The maximum shift of a host atom and defect formation energy tabulated here were calculated for 9 point defects in crystals that contain oxygen. The calculations used PET-OMat-S and were run in UPET 0.3.1.

```
crystal    crystal structure                               defect  max. shift of a host atom (Å)  defect formation energy (eV)
YAlO3                    R32     Y interstitial, cell of 41 atoms                           1.12                         2.495
Zr3HfO8                 Pmm2    Zr interstitial, cell of 25 atoms                           0.27                         3.137
Mg2ZnCdO4               P3m1  Mg-on-Cd antisite, cell of 32 atoms                           0.24                        -3.409
AlInCu2O4               Pnnm  In-on-Al antisite, cell of 32 atoms                           0.21                         3.830
BiSbO4                  C2/c  Bi-on-Sb antisite, cell of 36 atoms                           0.14                         2.387
MgGaInO4                 R3m  In-on-Ga antisite, cell of 28 atoms                           0.14                         1.271
GaBO3                   R-3c          B vacancy, cell of 39 atoms                           0.09                        10.213
Ba2HfTiO6              Fm-3m  Hf-on-Ti antisite, cell of 40 atoms                           0.05                        -1.355
Li2TaNbO6                 R3  Nb-on-Ta antisite, cell of 40 atoms                           0.03                         1.143
```

At 10.213 eV, the defect formation energy of the B vacancy in GaBO3 exceeds that of every other entry, and at -3.409 eV, the defect formation energy of the Mg-on-Cd antisite in Mg2ZnCdO4 is below all the rest. The defect formation energy and the maximum shift of a host atom do not appear to be related in any consistent way here.

All defects are taken as neutral, with energies referred to exchange of atoms with the pure elements.